### Calculated mean nearest-neighbour distance, density and shear modulus of crystals of space group Cm

Calculations with MACE-MPA-0 in MACE gave the mean nearest-neighbour distance, density and shear modulus shown here for 7 crystals of space group Cm.

```
crystal       mean nearest-neighbour distance (Å)  density (g/cm³)  shear modulus (GPa)
ZrHf5C3N3                                  2.2818            12.04                  141
Co2Pt5IrSi8                                2.3587            10.96                   82
Ta2Nb4C3                                   2.1913            10.16                   99
Zr2SnPb3O9                                 2.1373             7.87                   48
BaSrAlGa7                                  2.7830             5.47                   26
Ca2Mg4Bi3As                                2.8955             5.06                   22
Al2Ga3Sb3As2                               2.5504             4.77                   27
```

Of all entries, ZrHf5C3N3 has the highest shear modulus, 141 GPa, and Ca2Mg4Bi3As the lowest shear modulus, 22 GPa. The table shows a tendency for the density to be higher in crystals whose shear modulus is higher. An exception is Ta2Nb4C3: its shear modulus is higher than that of Co2Pt5IrSi8 (99 GPa against 82 GPa), but its density is lower (10.16 g/cm³ against 10.96 g/cm³).